For 18 crystals of space group P4mm, the volume per atom and maximum atomic spin moment were calculated with PBEsol, using VASP 6.6.1, and the results are collected in the following table.

```
crystal       volume per atom (Å³)  max. spin moment of an atom (μB)
CrFeNiCu                    10.920                             2.258
MnNi9PtRu                   11.191                             3.164
Co8Sb3As                    13.353                             1.135
MnFeNi3Pt3                  12.699                             3.413
MnFeCo3Ni3                  10.518                             2.635
Na4Mn4As3P                  18.536                             3.283
CdFeCoPb                    16.158                             2.592
Fe4AsP                      11.542                             1.917
Fe2Co3Cu2Pt7                13.166                             2.864
FeNi3Pt4                    13.019                             3.003
Na2Mn2CS                    17.810                             1.072
Co3NiPtRu5                  12.281                             0.803
Mn3Co3Sn2                   13.130                             2.630
BaYCoCuO5                   11.971                             0.172
MnFeCoPt                    12.583                             3.389
AlFeCoNi                    11.325                             2.751
Fe3Ag3Sb2                   16.062                             2.512
Fe2Co3Ni2Pt7                13.031                             2.834
```

The volume per atom ranges from 10.518 Å³ for MnFeCo3Ni3 to 18.536 Å³ for Na4Mn4As3P. If the crystals are sorted by maximum atomic spin moment, the values of volume per atom show no recognisable trend. A similar maximum atomic spin moment does not guarantee a similar volume per atom. For MnFeCo3Ni3 and CdFeCoPb, the maximum atomic spin moment is 2.635 μB and 2.592 μB, but the volume per atom is 10.518 Å³ and 16.158 Å³.